### Maximum atomic spin moment and gap between filled and empty levels of point defects in crystals that contain oxygen: calculated values

The table lists 6 point defects in crystals that contain oxygen together with their maximum atomic spin moment and gap between filled and empty levels. All values were calculated with r2SCAN+rVV10 in the unnamed code. All crystal structures had been optimized with r2SCAN before the calculations.

| crystal | crystal structure | defect | max. spin moment of an atom (μB) | gap between filled and empty levels (eV) |
|---|---|---|---|---|
| BiFeO3 | R3c | O vacancy, cell of 39 atoms | 3.74 | 0.84 |
| MnNiO3 | R-3 | O interstitial, cell of 41 atoms | 2.42 | 1.53 |
| HfTiO4 | Pmc2_1 | Hf vacancy, cell of 23 atoms | 0.76 | 1.44 |
| CuPb2TeO6 | I4/m | N-doped, cell of 50 atoms | 0.69 | 0.00 |
| CuScO2 | P6_3/mmc | far pair of P dopants, cell of 32 atoms | 0.24 | 0.00 |
| ZrHf3O8 | P-42m | In-doped, cell of 48 atoms | 0.04 | 0.00 |

The maximum atomic spin moment and the gap between filled and empty levels go roughly hand in hand here. A larger maximum atomic spin moment generally comes with a larger gap between filled and empty levels. The O vacancy in BiFeO3 and the O interstitial in MnNiO3 run against this tendency. Although the O vacancy in BiFeO3 has the larger maximum atomic spin moment (3.74 μB, compared with 2.42 μB for the O interstitial in MnNiO3), its gap between filled and empty levels of 0.84 eV is smaller than the 1.53 eV of the O interstitial in MnNiO3.